Table of density of states near the Fermi level and distance to the site's neighbours for point defects in crystals that contain titanium

Calculations with PBEsol in the unnamed plane-wave code gave the density of states near the Fermi level and distance to the site's neighbours of 9 point defects in crystals that contain titanium shown in the table.

<table>
<tr><th>crystal</th><th>crystal structure</th><th>defect</th><th>DOS within 0.4 eV of the Fermi level (states/eV per atom)</th><th>mean distance to neighbours (Å)</th></tr>
<tr><td>Ti5Sn3</td><td>P6_3/mcm</td><td>Zr-doped, cell of 32 atoms</td><td>0.901</td><td>3.218</td></tr>
<tr><td>TiPt3</td><td>Cu3Au type</td><td>Fe-doped, cell of 32 atoms</td><td>0.567</td><td>2.700</td></tr>
<tr><td>HfTi4N5</td><td>R-3m</td><td>20% O</td><td>0.422</td><td>2.237</td></tr>
<tr><td>HfTiSiC</td><td>Pm</td><td>Ga-doped, cell of 32 atoms</td><td>0.422</td><td>2.604</td></tr>
<tr><td>TiNbCN</td><td>R3m</td><td>7.69% Cl</td><td>0.364</td><td>2.451</td></tr>
<tr><td>ZrTi3N4</td><td>C2/m</td><td>16.7% Pb</td><td>0.348</td><td>2.398</td></tr>
<tr><td>Ti4NbAl2C3</td><td>R3m</td><td>B-doped, cell of 40 atoms</td><td>0.347</td><td>2.181</td></tr>
<tr><td>ZrTiSi4</td><td>Amm2</td><td>Sb-doped, cell of 30 atoms</td><td>0.321</td><td>2.829</td></tr>
<tr><td>ZrTiSnSe6</td><td>–</td><td>16.7% I, sheet</td><td>0.281</td><td>3.019</td></tr>
</table>

The largest value of density of states near the Fermi level belongs to Zr-doped Ti5Sn3 (0.901 states/eV per atom), the smallest to ZrTiSnSe6 with 16.7% I (0.281 states/eV per atom). No clear dependence of density of states near the Fermi level on distance to the site's neighbours is apparent in these data. Mean density of states near the Fermi level: 0.317 states/eV per atom for the 3 crystals that contain zirconium, 0.504 states/eV per atom for the rest.